Each row holds one of 12 crystals of two elements, with its degree of spin polarisation near the Fermi level and Fermi velocity as calculated by TM in VASP.

<table>
<tr><th>crystal</th><th>structure</th><th>degree of spin polarisation (%)</th><th>mean Fermi velocity (×10⁵ m/s)</th></tr>
<tr><td>FeCo</td><td>CsCl type</td><td>55.48</td><td>4.289</td></tr>
<tr><td>MnFe</td><td>R-3m</td><td>12.06</td><td>3.819</td></tr>
<tr><td>CoCu</td><td>CsCl type</td><td>61.47</td><td>3.408</td></tr>
<tr><td>MnSn2</td><td>P4/mmm</td><td>7.43</td><td>5.622</td></tr>
<tr><td>MnCd2</td><td>P4/mmm</td><td>40.89</td><td>5.963</td></tr>
<tr><td>CoNi</td><td>CsCl type</td><td>77.57</td><td>2.724</td></tr>
<tr><td>FePd3</td><td>Cu3Au type</td><td>48.89</td><td>3.279</td></tr>
<tr><td>Ni3Pt</td><td>Cu3Au type</td><td>68.81</td><td>2.751</td></tr>
<tr><td>AlFe3</td><td>Fm-3m</td><td>50.34</td><td>2.578</td></tr>
<tr><td>MnTe</td><td>zinc blende</td><td>66.71</td><td>1.678</td></tr>
<tr><td>MnAl</td><td>CsCl type</td><td>82.80</td><td>2.777</td></tr>
<tr><td>MnZn2</td><td>P4/mmm</td><td>49.36</td><td>4.496</td></tr>
</table>

MnCd2 has the highest Fermi velocity in the table, at 5.963 ×10⁵ m/s, and MnTe has the lowest, at 1.678 ×10⁵ m/s. Crystals with a higher Fermi velocity mostly have a lower degree of spin polarisation near the Fermi level. FeCo breaks the pattern relative to FePd3. Its Fermi velocity is higher (4.289 ×10⁵ m/s against 3.279 ×10⁵ m/s), while its degree of spin polarisation near the Fermi level is higher (55.48 % against 48.89 %).